**Calculated band gaps for crystals that contain selenium**

We calculate the band gaps of 14 crystals that contain selenium with G0W0@PBE in VASP and collect the values in the table below. All structures were relaxed with r2SCAN+D3(BJ) before these calculations. We obtain the mean atomic mass from the formula, not from the calculations.

| crystal | structure | mean atomic mass (u) | band gap (eV) |
|---|---|---|---|
| In2TeSe | P6_3mc | 109 | 0.6 |
| HfPtSe4 | P2/m | 115 | 0.8 |
| W3MoTe2Se3S3 | Pm | 103 | 0.9 |
| Mo2TeSe2S | P3m1 | 85 | 0.9 |
| ZrSe2 | P2_1/c | 83 | 0.9 |
| WTeSe | P-3m1 | 130 | 1.0 |
| In2SeS | P-6m2 | 85 | 1.2 |
| ZrSnSe2S2 | P3m1 | 72 | 1.2 |
| WMoSe2S2 | Pm | 84 | 1.3 |
| SnSeS | P6_3mc | 77 | 1.4 |
| Zr3Se2S4 | P-1 | 62 | 1.4 |
| InSe | C2/m | 97 | 1.6 |
| Al2TeSe | P3m1 | 65 | 1.8 |
| MgTiSe3 | P4mm | 62 | 1.9 |

In most pairs of crystals, the one with the higher mean atomic mass has the smaller band gap. InSe breaks the pattern relative to ZrSnSe2S2. Its mean atomic mass is higher (97 u against 72 u), and still its band gap is larger (1.6 eV against 1.2 eV). The band gap ranges from 0.6 eV for In2TeSe to 1.9 eV for MgTiSe3.